Calculated Fermi velocity and density of states near the Fermi level of crystals that contain hafnium

This table reports calculated Fermi velocity and density of states near the Fermi level for 17 crystals that contain hafnium. The calculations were made with LAK in VASP. The crystal structures were relaxed beforehand with a different method, PBEsol. Unlike the other columns, the mean atomic mass was not calculated but derived from the formula of each crystal.

| crystal | structure | mean atomic mass (u) | mean Fermi velocity (×10⁵ m/s) | DOS within 0.2 eV of the Fermi level (states/eV per atom) |
|---|---|---|---|---|
| HfAu2 | I4/mmm | 190.8 | 3.3 | 0.455 |
| HfTiGe2 | Cmmm | 92.9 | 4.5 | 0.394 |
| HfTiSiN | R3m | 67.1 | 4.9 | 0.532 |
| HfCo2W | P4/mmm | 120.0 | 3.6 | 0.749 |
| HfVSiC | R3m | 67.4 | 3.9 | 0.485 |
| ZrHf | WC type | 134.9 | 4.4 | 0.626 |
| HfNbSiC | R3m | 77.9 | 4.0 | 0.604 |
| ZrHfNO | R3m | 74.9 | 7.2 | 0.349 |
| YHf2 | R-3m | 148.6 | 3.3 | 0.910 |
| HfTiCN | R3m | 63.1 | 7.1 | 0.276 |
| HfTiN2 | P4/mmm | 63.6 | 7.8 | 0.385 |
| HfTiNO | R3m | 64.1 | 5.6 | 0.407 |
| HfNbC | R3m | 94.5 | 4.3 | 0.594 |
| HfSiC2 | Pmm2 | 57.6 | 6.6 | 0.313 |
| HfNi2W | Pmmm | 119.9 | 3.6 | 0.913 |
| HfN | zinc blende | 96.2 | 8.0 | 0.289 |
| HfTa3 | Cmmm | 180.3 | 4.0 | 1.326 |

Crystals with a higher density of states near the Fermi level mostly have a lower Fermi velocity. The tendency does not hold for ZrHf and HfAu2. The density of states near the Fermi level is 0.626 states/eV per atom for ZrHf and 0.455 states/eV per atom for HfAu2, so it is higher for ZrHf, whereas the Fermi velocity of ZrHf (4.4 ×10⁵ m/s) is higher than that of HfAu2 (3.3 ×10⁵ m/s). The mean Fermi velocity is 6.8 ×10⁵ m/s for the 6 crystals that contain nitrogen and 4.1 ×10⁵ m/s for the others. These calculations say nothing about whether every crystal listed can be made, and some exist only on paper.